# Computed density of states near the Fermi level, density and mean nearest-neighbour distance for crystals of space group Pm-3m

The 11 crystals of space group Pm-3m in the table below were treated with MS2 in VASP 6.6.1, and their calculated density of states near the Fermi level, density and mean nearest-neighbour distance are listed.

```
crystal  DOS within 0.2 eV of the Fermi level (states/eV per atom)  density (g/cm³)  mean nearest-neighbour distance (Å)
La3AlB                                                        0.99            5.157                                2.853
Ca3GeN                                                        0.73            3.148                                2.587
Y3InO                                                         0.59            6.140                                2.574
Ti3AlB                                                        0.57            3.911                                2.304
NbSe                                                          0.56            6.737                                2.514
Ta3MoC4                                                       0.39           13.156                                2.213
Hf4BC3                                                        0.26           12.539                                2.327
Hf4C3N                                                        0.17           13.175                                2.292
Sc3AlC                                                        0.14            3.142                                2.443
LaB6                                                          0.13            4.788                                1.850
YIn3N4                                                        0.08            7.707                                2.362
```

- The largest mean nearest-neighbour distance in the table is that of La3AlB (2.853 Å), and the smallest is that of LaB6 (1.850 Å).
- A larger mean nearest-neighbour distance is, on the whole, accompanied by a higher density of states near the Fermi level.
- YIn3N4 and Ta3MoC4 depart from this pattern: with 2.362 Å against 2.213 Å, YIn3N4 has the larger mean nearest-neighbour distance, yet its density of states near the Fermi level of 0.08 states/eV per atom is lower than the 0.39 states/eV per atom found for Ta3MoC4.